**Results for crystals that contain rhodium: basal-plane Drude plasma energy and mean nearest-neighbour distance**

The basal-plane Drude plasma energy and mean nearest-neighbour distance reported here for 10 crystals that contain rhodium are calculated values. They were obtained with the unnamed code, using r2SCAN.

| crystal | structure | basal-plane Drude plasma energy (eV) | mean nearest-neighbour distance (Å) |
|---|---|---|---|
| RhRu | R-3m | 9.71 | 2.67 |
| RhRu | P3m1 | 8.44 | 2.64 |
| PtRh | P4/nmm | 7.83 | 2.68 |
| AgRh2Ru | P3m1 | 6.48 | 2.65 |
| CuRh | P3m1 | 6.37 | 2.57 |
| AlRhRuMo | P4mm | 6.21 | 2.59 |
| Cu2PtRh | P4mm | 5.96 | 2.56 |
| Al3CoRh | P3m1 | 5.46 | 2.46 |
| LaRhSi3 | I4mm | 4.35 | 2.54 |
| NbNi2Rh | P4/mmm | 2.95 | 2.61 |

- Of the crystals listed, RhRu (R-3m) has the highest basal-plane Drude plasma energy (9.71 eV) and NbNi2Rh the lowest basal-plane Drude plasma energy (2.95 eV).
- Where the mean nearest-neighbour distance is larger, the basal-plane Drude plasma energy is mostly higher too.
- This trend is not followed by NbNi2Rh and Cu2PtRh. For NbNi2Rh, the mean nearest-neighbour distance is 2.61 Å and the basal-plane Drude plasma energy is 2.95 eV, while for Cu2PtRh they are 2.56 Å and 5.96 eV. Thus the mean nearest-neighbour distance of NbNi2Rh is larger, but its basal-plane Drude plasma energy is lower.
- When the crystals are divided according to whether they contain ruthenium, the mean basal-plane Drude plasma energy is 7.71 eV for the 4 that do and 5.49 eV for those that do not.